**Table of maximum atomic spin moment and gap between filled and empty levels for point defects in crystals that contain oxygen**

This table contains calculated values of maximum atomic spin moment and gap between filled and empty levels for 17 point defects in crystals that contain oxygen. The calculations used r2SCAN and were carried out in VASP.

```json
[
  {"crystal": "Lu2TaNbO8", "crystal structure": "P2", "defect": "Nb-on-Lu antisite (site 2 of 2), cell of 24 atoms", "max. spin moment of an atom (μB)": 1.37, "gap between filled and empty levels (eV)": 0.297},
  {"crystal": "AlAgO2", "crystal structure": "R-3m", "defect": "Hg-doped, cell of 28 atoms", "max. spin moment of an atom (μB)": 0.13, "gap between filled and empty levels (eV)": 0.000},
  {"crystal": "Ga3InO6", "crystal structure": "Cm", "defect": "P-doped, cell of 30 atoms", "max. spin moment of an atom (μB)": 0.37, "gap between filled and empty levels (eV)": 1.403},
  {"crystal": "BaTiSi3O9", "crystal structure": "P-6c2", "defect": "Ti interstitial, cell of 29 atoms", "max. spin moment of an atom (μB)": 2.10, "gap between filled and empty levels (eV)": 0.083},
  {"crystal": "CaO", "crystal structure": "rock salt", "defect": "6.25% Ge", "max. spin moment of an atom (μB)": 0.70, "gap between filled and empty levels (eV)": 0.000},
  {"crystal": "Sc2GaInO6", "crystal structure": "R3", "defect": "In vacancy, cell of 39 atoms", "max. spin moment of an atom (μB)": 0.55, "gap between filled and empty levels (eV)": 0.762},
  {"crystal": "BaTe2O6", "crystal structure": "Cmcm", "defect": "K-doped, cell of 36 atoms", "max. spin moment of an atom (μB)": 0.18, "gap between filled and empty levels (eV)": 0.548},
  {"crystal": "CrBO3", "crystal structure": "R-3c", "defect": "H-doped, cell of 40 atoms", "max. spin moment of an atom (μB)": 3.32, "gap between filled and empty levels (eV)": 0.226},
  {"crystal": "LuScTa2O8", "crystal structure": "C2", "defect": "Ta vacancy (site 1 of 2), cell of 23 atoms", "max. spin moment of an atom (μB)": 1.06, "gap between filled and empty levels (eV)": 0.046},
  {"crystal": "ScInO3", "crystal structure": "R-3", "defect": "Sc vacancy, cell of 39 atoms", "max. spin moment of an atom (μB)": 0.58, "gap between filled and empty levels (eV)": 0.437},
  {"crystal": "Al2GaInO6", "crystal structure": "R3", "defect": "In vacancy, cell of 39 atoms", "max. spin moment of an atom (μB)": 0.59, "gap between filled and empty levels (eV)": 0.403},
  {"crystal": "NaNO2", "crystal structure": "Imm2", "defect": "F-doped, cell of 32 atoms", "max. spin moment of an atom (μB)": 0.49, "gap between filled and empty levels (eV)": 1.552},
  {"crystal": "Ta2O5", "crystal structure": "C2/c", "defect": "O vacancy (site 2 of 3), cell of 27 atoms", "max. spin moment of an atom (μB)": 0.00, "gap between filled and empty levels (eV)": 0.584},
  {"crystal": "Nb4Ag2O11", "crystal structure": "R3c", "defect": "Cl-doped, cell of 34 atoms", "max. spin moment of an atom (μB)": 0.21, "gap between filled and empty levels (eV)": 0.000},
  {"crystal": "CdCO3", "crystal structure": "R-3c", "defect": "25% B", "max. spin moment of an atom (μB)": 0.24, "gap between filled and empty levels (eV)": 0.000},
  {"crystal": "MgMoO4", "crystal structure": "C2/m", "defect": "Cu-doped, cell of 24 atoms", "max. spin moment of an atom (μB)": 0.71, "gap between filled and empty levels (eV)": 0.764},
  {"crystal": "In2Si2O7", "crystal structure": "C2/m", "defect": "Pb-doped, cell of 33 atoms", "max. spin moment of an atom (μB)": 0.27, "gap between filled and empty levels (eV)": 0.378}
]
```

Maximum atomic spin moment and gap between filled and empty levels do not follow each other in any evident way here. CaO with 6.25% Ge and Cu-doped MgMoO4 have nearly the same maximum atomic spin moment (0.70 μB and 0.71 μB) but clearly different gaps between filled and empty levels (0.000 eV and 0.764 eV).